For 10 crystals with the half-Heusler structure, the minimum direct gaps were computed at the LDA level with FLEUR MaX-R8.1. The table gives the results. The crystal structures had been relaxed with r2SCAN before these calculations. The mean atomic mass is not a result of the calculations. It follows directly from the formula.

```
crystal	minimum direct gap (eV)	mean atomic mass (u)
BaSrSn	0.30	114.6
LiZnAs	0.49	49.1
LiZnSb	0.52	64.7
LiZnN	0.73	28.8
YPdSb	0.95	105.7
VCoSi	0.96	46.0
YNiSb	1.20	89.8
LiZnP	1.45	34.4
LiMgAs	1.58	35.4
ZrCoBi	1.71	119.7
```

Knowing the mean atomic mass of a crystal here says little about its minimum direct gap. The minimum direct gap spans from 0.30 eV for BaSrSn to 1.71 eV for ZrCoBi. Going down the group in the series LiZnN 0.73 eV, LiZnP 1.45 eV, LiZnAs 0.49 eV, LiZnSb 0.52 eV, the minimum direct gap changes direction along the way.